Here are 8 crystals of space group R-3c with their lattice parameter a, minimum optical phonon frequency, formation energy and maximum zone-centre phonon frequency without LO shift. The values come from SevenNet-0+D3(BJ) calculations run in SevenNet 0.13.0.

```json
[
  {"crystal": "LuScO3", "a (Å)": 5.6444, "min. optical phonon at Γ (cm⁻¹)": -268, "formation energy (eV/atom)": -3.498, "max. phonon at Γ, no LO shift (cm⁻¹)": 628},
  {"crystal": "LuYO3", "a (Å)": 5.8314, "min. optical phonon at Γ (cm⁻¹)": -202, "formation energy (eV/atom)": -3.582, "max. phonon at Γ, no LO shift (cm⁻¹)": 646},
  {"crystal": "LiBiO3", "a (Å)": 5.4409, "min. optical phonon at Γ (cm⁻¹)": -182, "formation energy (eV/atom)": -1.302, "max. phonon at Γ, no LO shift (cm⁻¹)": 600},
  {"crystal": "LaLuO3", "a (Å)": 5.9432, "min. optical phonon at Γ (cm⁻¹)": -114, "formation energy (eV/atom)": -3.654, "max. phonon at Γ, no LO shift (cm⁻¹)": 650},
  {"crystal": "CdCS3", "a (Å)": 5.9408, "min. optical phonon at Γ (cm⁻¹)": -55, "formation energy (eV/atom)": -0.100, "max. phonon at Γ, no LO shift (cm⁻¹)": 825},
  {"crystal": "CdSe3C", "a (Å)": 6.2111, "min. optical phonon at Γ (cm⁻¹)": -55, "formation energy (eV/atom)": 0.185, "max. phonon at Γ, no LO shift (cm⁻¹)": 778},
  {"crystal": "YAlO3", "a (Å)": 5.2819, "min. optical phonon at Γ (cm⁻¹)": -50, "formation energy (eV/atom)": -3.434, "max. phonon at Γ, no LO shift (cm⁻¹)": 758},
  {"crystal": "Al2O3", "a (Å)": 4.7792, "min. optical phonon at Γ (cm⁻¹)": 285, "formation energy (eV/atom)": -3.136, "max. phonon at Γ, no LO shift (cm⁻¹)": 737}
]
```

Al2O3 has the highest minimum optical phonon frequency in the table at 285 cm⁻¹, and LuScO3 the lowest at -268 cm⁻¹. Crystals with a higher maximum zone-centre phonon frequency without LO shift mostly have a higher minimum optical phonon frequency as well, though not in every case. This does not hold for CdCS3 and Al2O3, though: the maximum zone-centre phonon frequency without LO shift of CdCS3 is higher (825 cm⁻¹ compared with 737 cm⁻¹), yet its minimum optical phonon frequency is lower than that of Al2O3 (-55 cm⁻¹ compared with 285 cm⁻¹). Reading the table: any negative frequency is really an imaginary frequency, and it tells us the structure isn't stable in this arrangement.